Crystals of two elements: Fermi velocity and net spin moment per atom

Take 9 crystals of two elements. Their Fermi velocity and net spin moment per atom were worked out with MS2 in VASP, and that is what the table shows. The crystal structures were relaxed beforehand with PBEsol, and these calculations start from those structures.

```
crystal,mean Fermi velocity (×10⁵ m/s),net moment per atom (μB)
FePt (R-3m),4.886,1.611
FeRu (R-3m),4.821,1.027
Mn3Sn (I4/mmm),3.357,0.253
CrTe (NiAs type),3.867,1.816
FePd (CsCl type),3.634,1.725
FeCo (Cmmm),5.430,2.239
CoRh (WC type),4.157,1.287
FePt (CsCl type),3.964,1.716
MnFe3 (P2/m),4.073,1.754
```

Sorting by Fermi velocity leaves the net spin moments per atom scattered, so for this set there is no clear link between them.